# Transverse speed of sound and density of crystals that contain molybdenum: Calculated Values

The transverse speed of sound and density of 18 crystals that contain molybdenum were computed in UPET at the PET-OMat-S level and are listed here.

```
crystal      structure  transverse speed of sound (km/s)  density (g/cm³)
W5Mo2             C2/m                               2.9            16.41
ZrW2Mo            P2/m                               2.3            13.41
TaWMoN3             R3                               3.6            13.24
TaNbMo            P3m1                               2.1            11.79
TaNb3Mo2         P-3m1                               1.7            10.39
AgMo            P4/mmm                               2.1            10.35
CrMoBi4             P2                               1.5            10.16
TiMo8           I4/mmm                               3.2             9.54
TaWMo2P4          Pmm2                               3.8             9.48
CoNiMo            P3m1                               2.3             9.39
NbMo            P4/nmm                               2.6             9.25
V2Mo8Si3Ge3         C2                               3.6             8.39
NbCrMo2C2         P3m1                               3.7             8.09
Zr2TaMoB8         Pmmm                               5.1             7.86
TiMoC             P3m1                               3.6             6.80
Al3Mo3Si2Ge         C2                               4.0             6.26
VMoP2             P3m1                               4.6             6.23
WMoO6             Cmmm                               4.6             5.06
```

As the transverse speed of sound increases, the density mostly decreases. Compare W5Mo2 with CrMoBi4: the transverse speed of sound is 2.9 km/s against 1.5 km/s, while the density is 16.41 g/cm³ against 10.16 g/cm³, so W5Mo2 has the higher density despite the higher transverse speed of sound. The comparison of TaWMoN3 with CoNiMo gives one more exception. Although TaWMoN3 has the higher transverse speed of sound (3.6 km/s against 2.3 km/s), its density is higher than that of CoNiMo (13.24 g/cm³ against 9.39 g/cm³). The 5 crystals that contain tungsten have a mean density of 11.52 g/cm³, the others one of 8.81 g/cm³. The highest density in the table belongs to W5Mo2, at 16.41 g/cm³, and the lowest to WMoO6, at 5.06 g/cm³.